# Band gaps of crystals that contain tin

We calculated the band gaps of 10 crystals that contain tin with TPSS in VASP 6.6.1. The results are collected in the table below. Before these calculations, the structures had been relaxed with PBE+D3(BJ), which is a different method. Unlike the other columns, the mean atomic mass is fixed by the formula and needs no calculation.

| crystal | structure | mean atomic mass (u) | band gap (eV) |
|---|---|---|---|
| Nb3SnS8 | R3m | 54 | 0.0 |
| SnO | P4/nmm | 67 | 0.0 |
| ZrSnS4 | P2/m | 56 | 0.0 |
| NbSnSe2S2 | P3m1 | 72 | 0.0 |
| ZrSnSe2S2 | P3m1 | 72 | 0.0 |
| SnPbAs2 | R3m | 119 | 0.2 |
| TiSnS4 | P-3m1 | 49 | 0.3 |
| Sn2Se3S | P3m1 | 84 | 0.6 |
| SnS2 | P6_3mc | 61 | 1.2 |
| Mg2SnBr6 | C2/m | 72 | 2.8 |

There is no clear trend linking the band gap to the mean atomic mass in this set of crystals.